### Data set of crystals of space group Im-3m that contain oxygen: formation energy and lattice parameter a

Each row of the table is one of 13 crystals of space group Im-3m that contain oxygen, and the columns give its formation energy and lattice parameter a. The numbers were calculated in VASP with PBE.

| crystal | formation energy (eV/atom) | a (Å) |
|---|---|---|
| LaY3Al4O12 | -3.23 | 7.4756 |
| La3YAl4O12 | -3.28 | 7.5735 |
| La4Al3FeO12 | -3.05 | 7.6281 |
| ReW3O12 | -2.00 | 7.6494 |
| La4AlFe3O12 | -2.59 | 7.7155 |
| Sr4ZrTi3O12 | -3.18 | 8.0024 |
| Sr4Zr3TiO12 | -3.23 | 8.2369 |
| Ba4TiSn3O12 | -2.40 | 8.2996 |
| BaSr3Hf4O12 | -3.38 | 8.3038 |
| Ba3SrHf4O12 | -3.40 | 8.3590 |
| Ba4HfSn3O12 | -2.49 | 8.3794 |
| Ba4ZrSn3O12 | -2.47 | 8.3969 |
| Ba4Sn3PbO12 | -2.04 | 8.4612 |

The highest formation energy here is that of ReW3O12, -2.00 eV/atom, and the lowest is that of Ba3SrHf4O12, -3.40 eV/atom. The lattice parameter a and the formation energy do not follow each other in any clear way here. Take the series Ba4TiSn3O12 -2.40 eV/atom, Ba4ZrSn3O12 -2.47 eV/atom, Ba4HfSn3O12 -2.49 eV/atom. One element is replaced by the next one down its group each time, and each step lowers the formation energy. On average, the formation energy is -2.35 eV/atom for the 4 crystals that contain tin, and -3.04 eV/atom for the rest. La4Al3FeO12 (7.6281 Å) and ReW3O12 (7.6494 Å) are close in lattice parameter a, but their formation energies differ clearly, at -3.05 eV/atom and -2.00 eV/atom.